MACE calculations with MACE-MPA-0 gave the formation energy and density of the 13 crystals of space group Cm that contain chlorine tabulated below.

```
crystal        formation energy (eV/atom)  density (g/cm³)
Bi3SbPClO4                          −1.04            7.269
Ba3SrCl4O2                          −2.70            3.778
Ag10P2S8I3Cl                        −0.24            5.072
Bi4P3Cl3                            −0.34            5.652
In4Se2SCl                           −0.47            4.750
SnPbBiSbCl2O4                       −1.43            6.628
BiSb3PClO4                          −1.02            6.059
Ag10P2S8ICl3                        −0.28            4.875
Sr2Pb2As3Cl3                        −1.13            5.036
Cs4Bi2AsCl3                         −1.13            3.825
Cs4Bi3Cl3                           −1.13            4.163
Ca2Si2AsP2Cl3                       −0.86            2.497
La3Al2Ga2Cl                         −0.91            5.405
```

Knowing the density says little here about the formation energy. Of the crystals, 3 contain antimony. Their mean density is 6.652 g/cm³, against 4.505 g/cm³ for the rest.